# Poisson's ratio and formation energy of crystals that contain gallium

What we had here were 15 crystals that contain gallium, and for each of them we calculated the Poisson's ratio and formation energy with PBEsol, using the unnamed plane-wave code.

```
crystal      structure  Poisson's ratio  formation energy (eV/atom)
Sc3GaAs4          P3m1           0.4342                       -0.78
GaCuAg            P3m1           0.3865                        0.02
AlGa2Au3O6        C2/m           0.3410                       -1.46
GaP            WC type           0.3407                        0.07
LiGa2AgSe4         I-4           0.3321                       -0.65
ScGaN2            P3m1           0.3305                       -1.12
AlGaCuAgTe4        I-4           0.3270                       -0.24
AlGaBiP           P3m1           0.3053                       -0.11
YGaO3           P6_3cm           0.3034                       -2.81
GaAl3As4          P3m1           0.2688                       -0.40
Al2Ga3InSb6         Cm           0.2672                       -0.11
Sc5GaN6           C2/m           0.2233                       -1.72
Cs2LiGaH6        P-3m1           0.2113                       -0.24
Sc3Al3Ga2Pt      P-62m           0.2100                       -0.88
AlGa3Te2S4          Cm           0.2093                       -0.65
```

Sc3GaAs4 stood out with the highest Poisson's ratio of the set, 0.4342, and AlGa3Te2S4 with the lowest Poisson's ratio, 0.2093. Between formation energy and Poisson's ratio we found no clear relation in this table.